**Calculated band gaps of crystals that contain oxygen**

For 12 crystals that contain oxygen, the band gaps were calculated with SCAN, using VASP, and are collected in the table that follows. The structures on which these results rest had been relaxed with PBE beforehand. Unlike the other columns, the mean atomic mass is not calculated but obtained from the formula of each crystal.

```
crystal           structure  band gap (eV)  mean atomic mass (u)
TiTaPb2O6            P4/mmm          0.000                    74
LaSO                   Cmce          1.852                    62
AlFeBi2O6            P4/mmm          0.000                    60
HfIrRu2O8              C2/m          0.000                    58
TaGaO4               Cmc2_1          2.814                    52
ZrHf2TiO8               P-1          2.784                    52
SrSnO3     cubic perovskite          1.699                    51
SrNbO3               I4/mcm          0.000                    46
MgCdO2               P4/mmm          0.828                    42
TiSnO4                 Cmmm          2.083                    38
Zn2As2O7               C2/m          2.176                    36
GeFe2O4              spinel          0.000                    35
```

No clear tendency links the mean atomic mass with the band gap in this set of crystals.